The table lists densities of states near the Fermi level for 10 crystals of three elements, calculated with PBE in GPAW. All structures were relaxed with LDA before these calculations. The mean atomic mass is not a calculated result. It follows from the formula.

| crystal | structure | mean atomic mass (u) | DOS within 0.2 eV of the Fermi level (states/eV per atom) |
|---|---|---|---|
| In3Ag2Au | Amm2 | 126 | 0.3 |
| TiVSi4 | F222 | 35 | 0.3 |
| Cu3Au3Sb2 | Pmm2 | 128 | 0.3 |
| CdPtPb | Imma | 172 | 0.4 |
| Ni3Cu3Sb2 | Pmm2 | 76 | 0.5 |
| Ti4Si3Ge | Cmmm | 44 | 0.6 |
| Mg3Zr3Tl2 | Amm2 | 94 | 0.8 |
| Cr2FeSe4 | C2/m | 68 | 0.8 |
| HfTi2Fe | P4/mmm | 83 | 1.0 |
| TiTaW2 | Cmm2 | 149 | 1.1 |

The mean atomic mass and the density of states near the Fermi level show no clear relation here.